Net spin moment per atom and formation energy across crystals that contain manganese

I ran 16 crystals that contain manganese through VASP 6.6.1 at the PBE level. The table gives their net spin moment per atom and formation energy. The mean atomic mass follows from the formula alone. The calculations don't give it.

```json
[
  {"crystal": "K3Mn2Cl7", "structure": "I4/mmm", "mean atomic mass (u)": 40, "net moment per atom (μB)": 0.8, "formation energy (eV/atom)": -1.56},
  {"crystal": "NaMnAsO4", "structure": "Pnma", "mean atomic mass (u)": 31, "net moment per atom (μB)": 0.7, "formation energy (eV/atom)": -1.52},
  {"crystal": "Li2MnCl4", "structure": "I4/mmm", "mean atomic mass (u)": 30, "net moment per atom (μB)": 0.0, "formation energy (eV/atom)": -1.52},
  {"crystal": "MnO2", "structure": "fluorite", "mean atomic mass (u)": 29, "net moment per atom (μB)": 1.0, "formation energy (eV/atom)": -1.25},
  {"crystal": "Sr2MnGa3As4", "structure": "P2/m", "mean atomic mass (u)": 74, "net moment per atom (μB)": 0.4, "formation energy (eV/atom)": -0.53},
  {"crystal": "Sc4Mn2Al2Sn3", "structure": "Ibam", "mean atomic mass (u)": 64, "net moment per atom (μB)": 0.0, "formation energy (eV/atom)": -0.33},
  {"crystal": "VMnGaNi", "structure": "P-43m", "mean atomic mass (u)": 59, "net moment per atom (μB)": 0.0, "formation energy (eV/atom)": -0.29},
  {"crystal": "Ca7Mn4Ga13", "structure": "Pm", "mean atomic mass (u)": 59, "net moment per atom (μB)": 0.3, "formation energy (eV/atom)": -0.26},
  {"crystal": "Mn2Al10Ga2Tc", "structure": "Cm", "mean atomic mass (u)": 41, "net moment per atom (μB)": 0.1, "formation energy (eV/atom)": -0.22},
  {"crystal": "Mn5CoSiAs3", "structure": "Cmc2_1", "mean atomic mass (u)": 59, "net moment per atom (μB)": 1.1, "formation energy (eV/atom)": -0.16},
  {"crystal": "Y2Mn5Rh3", "structure": "Cmc2_1", "mean atomic mass (u)": 76, "net moment per atom (μB)": 0.3, "formation energy (eV/atom)": -0.16},
  {"crystal": "MnFe2CoPd8", "structure": "Pmm2", "mean atomic mass (u)": 90, "net moment per atom (μB)": 1.2, "formation energy (eV/atom)": -0.11},
  {"crystal": "Mn4FeGe3", "structure": "P-31m", "mean atomic mass (u)": 62, "net moment per atom (μB)": 1.6, "formation energy (eV/atom)": -0.10},
  {"crystal": "MnFeNi9Pd", "structure": "P4mm", "mean atomic mass (u)": 62, "net moment per atom (μB)": 1.0, "formation energy (eV/atom)": -0.06},
  {"crystal": "Lu6Mn17Cr6", "structure": "Fm-3m", "mean atomic mass (u)": 79, "net moment per atom (μB)": 0.6, "formation energy (eV/atom)": 0.01},
  {"crystal": "Mn2Cu9Bi3", "structure": "Amm2", "mean atomic mass (u)": 93, "net moment per atom (μB)": 0.6, "formation energy (eV/atom)": 0.19}
]
```

The formation energy ranges from -1.56 eV/atom for K3Mn2Cl7 to 0.19 eV/atom for Mn2Cu9Bi3. Crystals with a higher mean atomic mass mostly have a higher formation energy as well. It's a tendency, not a rule. It doesn't hold for every pair. Sr2MnGa3As4 has a mean atomic mass of 74 u and Mn5CoSiAs3 one of 59 u. Still, the formation energy of Sr2MnGa3As4 (-0.53 eV/atom) is lower than that of Mn5CoSiAs3 (-0.16 eV/atom).